### Calculated outward shift of the neighbours, defect formation energy and maximum shift of a host atom for titanium vacancies

We start from a table of 17 titanium vacancies. The columns give the outward shift of the neighbours, defect formation energy and maximum shift of a host atom, which were obtained from SevenNet-l3i5 calculations run in SevenNet.

| crystal | crystal structure | defect | mean outward shift of neighbours (Å) | defect formation energy (eV) | max. shift of a host atom (Å) |
|---|---|---|---|---|---|
| LiTi2O4 | spinel | Ti vacancy, cell of 27 atoms | 0.196 | 3.156 | 0.28 |
| TiSi3O8 | P2/m | Ti vacancy, cell of 47 atoms | 0.089 | 12.766 | 0.26 |
| BaSrTi2O6 | P4mm | Ti vacancy (site 1 of 2), cell of 29 atoms | 0.141 | 13.962 | 0.26 |
| TiCoSi | P-62m | Ti vacancy, cell of 26 atoms | -0.026 | 2.875 | 0.26 |
| ZrTi2N3 | I4/mmm | Ti vacancy, cell of 29 atoms | 0.124 | 2.995 | 0.20 |
| Ti3Al2Mo3C4 | P3m1 | Ti vacancy (site 2 of 3), cell of 47 atoms | 0.031 | 3.528 | 0.18 |
| HfTi3O8 | Cmmm | Ti vacancy (site 2 of 2), cell of 23 atoms | 0.137 | 14.555 | 0.16 |
| TiTaSi4 | F222 | Ti vacancy, cell of 35 atoms | -0.027 | 3.318 | 0.12 |
| Hf3TiN4 | Pm-3m | Ti vacancy, cell of 31 atoms | 0.116 | 1.868 | 0.12 |
| ZrTi2O | Cmmm | Ti vacancy, cell of 31 atoms | 0.096 | 1.729 | 0.11 |
| TiGeO4 | F-43m | Ti vacancy, cell of 23 atoms | -0.090 | 16.245 | 0.09 |
| Ti5Si3 | P6_3/mcm | Ti vacancy (15-fold site), cell of 31 atoms | 0.002 | 2.034 | 0.09 |
| TiTaNbC3 | Pm | Ti vacancy (site 2 of 2), cell of 23 atoms | 0.081 | 6.070 | 0.08 |
| Hf2Ti2C3N | R-3m | Ti vacancy, cell of 31 atoms | 0.078 | 7.420 | 0.08 |
| TiRu | CsCl type | Ti vacancy, cell of 31 atoms | 0.021 | 1.645 | 0.05 |
| TiAlCu | P3m1 | Ti vacancy, cell of 26 atoms | -0.017 | 1.411 | 0.03 |
| TiTaB4 | P6/mmm | Ti vacancy, cell of 23 atoms | 0.003 | 3.706 | 0.02 |

There is no obvious tendency linking defect formation energy and maximum shift of a host atom among these crystals.

Each defect is neutral, and any atom added or removed is exchanged with its pure element.